### Surface energy and mean nearest-neighbour distance of films that contain tellurium

Here are 7 films that contain tellurium. For each I give the surface energy and mean nearest-neighbour distance as I calculated them at the PBEsol level with GPAW.

| crystal | crystal structure | film | surface energy (J/m²) | mean nearest-neighbour distance (Å) |
|---|---|---|---|---|
| ScCoTe(110) | half-Heusler | 8.4 Å | 1.39 | 2.47 |
| ZnTe(10-10) | P6_3mc | 8.7 Å | 0.55 | 2.53 |
| Pt2Te3Se(010) | Cm | 6.0 Å | 0.83 | 2.56 |
| GeSnTeS(11-20) | R3m | 6.2 Å | 0.42 | 2.56 |
| Ge3Sn2Te4Se(010) | Cm | 6.3 Å | 0.40 | 2.71 |
| GeTe(001) | rock salt | 4.3 Å | 0.28 | 2.76 |
| GeSnTe2(110) | P4/mmm | 15.3 Å | 0.24 | 2.91 |

I see a general trend: a larger mean nearest-neighbour distance usually comes with a lower surface energy. Pt2Te3Se(010) and ZnTe(10-10) don't fit the trend. Although Pt2Te3Se(010) has the larger mean nearest-neighbour distance (2.56 Å versus 2.53 Å), its surface energy is higher: 0.83 J/m² against 0.55 J/m². The mean nearest-neighbour distance ranges from 2.47 Å for ScCoTe(110) up to 2.91 Å for GeSnTe2(110).